# The band gaps of crystals of the CsCl type

For 6 crystals of the CsCl type, the band gaps were calculated with r2SCAN+D4, using the unnamed plane-wave code, and are collected in the table below. Unlike the other columns, the mean atomic mass comes from the formula alone and was not calculated.

```
crystal,band gap (eV),mean atomic mass (u)
CsCl,5.9,84
NaCl,5.0,29
KBr,4.8,60
MgO,3.6,20
SrO,3.3,52
NaH,1.6,12
```

The band gap ranges from 1.6 eV for NaH to 5.9 eV for CsCl. The band gap mostly follows the mean atomic mass: crystals with a higher mean atomic mass generally show a larger band gap. An exception can be seen in KBr and NaCl. With a mean atomic mass of 60 u against 29 u, KBr has the higher mean atomic mass, and still its band gap is smaller: 4.8 eV against 5.0 eV for NaCl.